For 12 crystals that contain tantalum I computed the volume per atom and effective hole mass with r2SCAN in VASP, and the results are collected in the table below.

```
crystal         structure  volume per atom (Å³)  hole mass (mₑ)
TaAuN2               R-3m                13.400            0.16
TaNbN2                 Pc                10.844            0.19
CaTaNO2            P4/mmm                12.814            0.31
TaRuAs       half-Heusler                17.465            0.62
TaRuBi       half-Heusler                20.562            0.64
Ba3Ta2PbO9       P6_3/mmc                16.884            0.92
Cs2Ta2Se3S3          P3m1                30.386            0.94
La2ScTaO7            Cmmm                14.259            1.35
ScTaO4               Cmmm                11.949            2.08
LuTaO4               Cmmm                12.642            2.18
TaVMoO8                Cm                13.356            2.25
ScTaO4                 Pc                10.915            3.17
```

Comparing the volume per atom with the effective hole mass row by row, no consistent pattern shows up. For the 3 crystals that contain nitrogen, the mean effective hole mass is 0.22 mₑ. The rest of the table averages 1.57 mₑ.